All values in the table below are results of calculations with PBEsol in VASP. They give the density of states near the Fermi level and substitution energy of 16 point defects in crystals that contain nickel.

| crystal | crystal structure | defect | DOS within 0.4 eV of the Fermi level (states/eV per atom) | substitution energy (eV) |
|---|---|---|---|---|
| FeCoNiPt | Pmmm | Al-doped, cell of 32 atoms | 0.8 | -1.501 |
| FeNiAs4 | R-3m | Ge-doped, cell of 24 atoms | 0.6 | -0.065 |
| Ni5Pd | C2/m | Co-doped, cell of 36 atoms | 1.5 | 0.005 |
| Al2CoNi3 | P4mm | Ga-doped, cell of 24 atoms | 1.1 | 0.428 |
| TaAlNiAg | F-43m | Au-doped, cell of 32 atoms | 0.5 | 0.522 |
| NiS2 | Pa-3 | Cl-doped, cell of 24 atoms | 0.7 | 0.525 |
| Ni2Pd2SiGe3 | Pm | As-doped, cell of 32 atoms | 0.3 | 0.536 |
| LaAlNi4 | P-6m2 | Sn-doped, cell of 36 atoms | 0.7 | 0.579 |
| Co2NiS4 | spinel | Pt-doped, cell of 28 atoms | 0.5 | 0.655 |
| TiNiSi2 | P4/mmm | V-doped, cell of 32 atoms | 0.5 | 0.672 |
| NbAlNi2 | Heusler | Mn-doped, cell of 32 atoms | 0.7 | 0.714 |
| Al4NiCu | P3m1 | Hg-doped, cell of 24 atoms | 0.4 | 0.906 |
| Co2NiSi6 | P-3m1 | As-doped, cell of 36 atoms | 0.2 | 1.022 |
| NiRuSi4 | P4/mmm | Au-doped, cell of 24 atoms | 0.3 | 1.225 |
| AlNi4As3 | P-6m2 | Hg-doped, cell of 32 atoms | 0.5 | 1.621 |
| NiPdSi | P-62m | Zn-doped, cell of 27 atoms | 0.4 | 2.023 |

The substitution energy and the density of states near the Fermi level tend to move in opposite directions across the table. An exception is Hg-doped AlNi4As3 compared with As-doped Ni2Pd2SiGe3. Although Hg-doped AlNi4As3 has the higher substitution energy, 1.621 eV against 0.536 eV, its density of states near the Fermi level of 0.5 states/eV per atom is higher than the 0.3 states/eV per atom of As-doped Ni2Pd2SiGe3. The energies listed are those of neutral defects, referred to the pure elements for the atoms added or removed.